# Crystals that contain aluminium: elastic constant C11, mean nearest-neighbour distance, shear modulus and elastic constant C12

All values in the table are calculated results: the elastic constant C11, mean nearest-neighbour distance, shear modulus and elastic constant C12 of 9 crystals that contain aluminium, obtained with HSE12s in the unnamed code.

| crystal | C11 (GPa) | mean nearest-neighbour distance (Å) | shear modulus (GPa) | C12 (GPa) |
|---|---|---|---|---|
| Al2NiPt (Heusler) | 214.1 | 2.5709 | 52 | 175.45 |
| Al2NiCu (Heusler) | 190.8 | 2.5225 | 70 | 124.73 |
| Al2NiAg (Heusler) | 161.4 | 2.6222 | 44 | 121.69 |
| Al4Co2RhRu (I4/mmm) | 411.2 | 2.4886 | 149 | 112.55 |
| AlGaAu2O4 (R-3m) | 304.5 | 1.9844 | 73 | 108.38 |
| Al4Co2AgRu (I4/mmm) | 331.2 | 2.4613 | 112 | 99.97 |
| AlGaAg2O4 (R-3m) | 291.9 | 1.9855 | 56 | 95.67 |
| AlGaCu2O4 (R-3m) | 296.1 | 1.8743 | 73 | 91.69 |
| Al3NiAg2 (P4/mmm) | 182.9 | 2.6529 | 40 | 71.19 |

In general, the elastic constant C11 and the shear modulus go up together, although not in every case. This does not hold for Al2NiPt and Al2NiCu, though: the elastic constant C11 of Al2NiPt is higher (214.1 GPa compared with 190.8 GPa), yet its shear modulus is lower than that of Al2NiCu (52 GPa compared with 70 GPa).